8 crystals of two elements. Columns: minimum direct gaps. Values calculated with PBE+D3(BJ), run in GPAW 26.7.0. Crystal structures were relaxed with PBEsol before these calculations. Mean atomic mass is not a calculated result. It follows from the formula.

```
crystal,structure,minimum direct gap (eV),mean atomic mass (u)
InSe,Pnnm,1.1,97
Ga2S3,Cc,1.9,47
BeSe,zinc blende,4.4,44
CaBr2,Pnnm,4.5,67
CsCl,CsCl type,5.4,84
Al2O3,R-3,6.0,20
Al2O3,R-3c,6.1,20
KF,rock salt,6.3,29
```

In most rows a higher mean atomic mass goes with a smaller minimum direct gap. Exception: CsCl has the higher mean atomic mass (84 u vs 47 u for Ga2S3), but its minimum direct gap is larger (5.4 eV vs 1.9 eV). Range of minimum direct gap: from 1.1 eV for InSe to 6.3 eV for KF.